# Maximum shift of a host atom, outward shift of the neighbours and defect formation energy of point defects in crystals that contain titanium

The table below lists maximum shift of a host atom, outward shift of the neighbours and defect formation energy for 15 point defects in crystals that contain titanium. All values are calculated, using PBEsol in the unnamed plane-wave code.

| crystal | crystal structure | defect | max. shift of a host atom (Å) | mean outward shift of neighbours (Å) | defect formation energy (eV) |
|---|---|---|---|---|---|
| Ti4NbN5 | R-3m | Ti-on-Nb antisite, cell of 40 atoms | 0.05 | -0.05 | -1.4 |
| ZrHfTiN3 | Imm2 | Ti-on-Hf antisite, cell of 30 atoms | 0.07 | -0.02 | 0.1 |
| TiNbAl2Ru4 | R-3m | Ru-on-Ti antisite, cell of 32 atoms | 0.02 | -0.02 | 2.6 |
| Zr2Ti3 | Cm | Ti vacancy (site 4 of 6), cell of 29 atoms | 0.13 | 0.00 | 1.9 |
| ThTiB4 | Cmmm | Th vacancy, cell of 23 atoms | 0.16 | 0.01 | 6.2 |
| TiNbB2 | Amm2 | Nb vacancy, cell of 27 atoms | 0.10 | 0.03 | 5.3 |
| Ti2Si3Ge | C2 | Si-on-Ti antisite (next to 3 Ge and 7 Si), cell of 36 atoms | 0.21 | 0.05 | 4.2 |
| TiMo2SiC4 | P3m1 | C vacancy (site 6 of 8), cell of 47 atoms | 0.45 | 0.06 | 0.5 |
| Ti6CN5 | C2/m | Ti vacancy (next to 6 N), cell of 23 atoms | 0.08 | 0.07 | 4.2 |
| ZrTi2Pb3O9 | Pmm2 | O vacancy (site 2 of 6), cell of 29 atoms | 0.19 | 0.08 | 5.0 |
| TiSnPb2O6 | P4mm | Sn-on-Ti antisite, cell of 40 atoms | 0.14 | 0.09 | 4.9 |
| Sr2ZrTiO6 | I4/m | Sr vacancy, cell of 39 atoms | 0.24 | 0.12 | 8.8 |
| ZrHf2TiO8 | P-42m | Zr vacancy, cell of 47 atoms | 0.34 | 0.19 | 16.5 |
| TiSnS4 | Imma | Sn vacancy, cell of 35 atoms | 0.96 | 0.26 | 3.7 |
| Ti3MoSi2C6 | C2 | Si vacancy, cell of 35 atoms | 0.35 | 0.31 | 3.9 |

Crystals with a larger outward shift of the neighbours mostly have a larger maximum shift of a host atom as well. It's a tendency, not a rule. The trend breaks for the Ti vacancy in Ti6CN5 and the Th vacancy in ThTiB4. Their outward shifts of the neighbours are 0.07 Å and 0.01 Å, their maximum shifts of a host atom 0.08 Å and 0.16 Å. So the Ti vacancy in Ti6CN5 has the larger outward shift of the neighbours but a smaller maximum shift of a host atom. The Sn-on-Ti antisite in TiSnPb2O6 does not follow the tendency either, compared with the Si-on-Ti antisite in Ti2Si3Ge. Its outward shift of the neighbours is larger, at 0.09 Å against 0.05 Å. Its maximum shift of a host atom is smaller, though, at 0.14 Å against 0.21 Å. Of all these crystals, the Sn vacancy in TiSnS4 has the largest maximum shift of a host atom and the Ru-on-Ti antisite in TiNbAl2Ru4 the smallest. The values are 0.96 Å and 0.02 Å.

All defects here are neutral, and the energies refer to exchange of atoms with the pure elements.